Here are lattice parameter b and shear modulus for 6 crystals of space group Immm that contain copper. The calculations used EAM and were carried out in LAMMPS 22 Jul 2025.

```
crystal,b (Å),shear modulus (GPa)
Co2Ni2Cu,3.5506,72
Co2Cu3,3.5776,57
Co2NiCu2,3.5796,67
Ni2Cu3,3.6173,61
Fe2NiCu2,3.6484,42
AlCu2Ag2,3.8916,32
```

Where the shear modulus is higher, the lattice parameter b is usually smaller. Co2NiCu2 and Co2Cu3 are one exception to this. The shear modulus of Co2NiCu2 is higher (67 GPa against 57 GPa). Its lattice parameter b is larger (3.5796 Å against 3.5776 Å).